Each row of the table is one of 9 crystals that contain zirconium. The columns hold longitudinal speed of sound and shear modulus, and these were computed in UPET 0.3.1 with PET-MAD-S 1.6+D3(BJ).

```
crystal                    longitudinal speed of sound (km/s)  shear modulus (GPa)
ZrSi3O8 (P2/m)                                         10.358                  176
ZrHfSn2S8 (C2/m)                                        4.243                   28
SrZrO3 (cubic perovskite)                               7.361                   96
ZrHfMo4O16 (C2/m)                                       3.805                   28
ZrSiC2 (R3m)                                            7.301                   60
Zr2Zn4SiGeN8 (P1)                                       6.808                   71
ZrHf3Si4S4 (I4mm)                                       5.947                   92
Zr3HfSi4S4 (I4mm)                                       6.542                   88
ZrPtGe (half-Heusler)                                   4.660                   55
```

The longitudinal speed of sound is highest for ZrSi3O8 (10.358 km/s) and lowest for ZrHfMo4O16 (3.805 km/s). Compare the columns for shear modulus and longitudinal speed of sound. Where the shear modulus is higher, the longitudinal speed of sound is mostly higher too. The tendency does not hold everywhere. Take ZrHf3Si4S4 and ZrSiC2. The shear modulus of ZrHf3Si4S4 is 92 GPa and that of ZrSiC2 is 60 GPa, so ZrHf3Si4S4 has the higher shear modulus. Even so, the longitudinal speed of sound of ZrHf3Si4S4 is lower than that of ZrSiC2, 5.947 km/s compared with 7.301 km/s.